### Maximum zone-centre phonon frequency without LO shift, mean nearest-neighbour distance, shear modulus and Debye temperature for a set of crystals that contain cobalt

Data: maximum zone-centre phonon frequency without LO shift, mean nearest-neighbour distance, shear modulus and Debye temperature of 9 crystals that contain cobalt, each value calculated in SevenNet with SevenNet-0.

| crystal | max. phonon at Γ, no LO shift (cm⁻¹) | mean nearest-neighbour distance (Å) | shear modulus (GPa) | elastic Debye temperature (K) |
|---|---|---|---|---|
| ZrCo6Si3Ge3 (P-6m2) | 462 | 2.42 | 61.2 | 410.6 |
| CoNiRuSi6 (I4mm) | 361 | 2.35 | 13.7 | 230.4 |
| Fe2Co5Cu3 (P3m1) | 324 | 2.46 | 40.6 | 320.4 |
| Fe3Co2Pt (P4/mmm) | 270 | 2.51 | 57.5 | 332.4 |
| Co2NiPt (Pmmm) | 254 | 2.47 | 77.9 | 360.9 |
| Co5Ir (C2/m) | 252 | 2.47 | 61.5 | 340.1 |
| Co3Cu5 (P2/m) | 247 | 2.48 | 46.4 | 339.1 |
| FeCoNiRe (Pmmm) | 231 | 2.54 | 74.8 | 357.5 |
| Fe2CoNi2Pt3 (Pmm2) | 198 | 2.55 | 50.0 | 269.7 |

In the table, ZrCo6Si3Ge3 has the highest Debye temperature, at 410.6 K, and CoNiRuSi6 has the lowest Debye temperature, at 230.4 K. A higher shear modulus generally goes with a higher Debye temperature. FeCoNiRe and ZrCo6Si3Ge3 run against this tendency. FeCoNiRe has the higher shear modulus, 74.8 GPa against 61.2 GPa, but its Debye temperature, 357.5 K, is lower than the 410.6 K of ZrCo6Si3Ge3.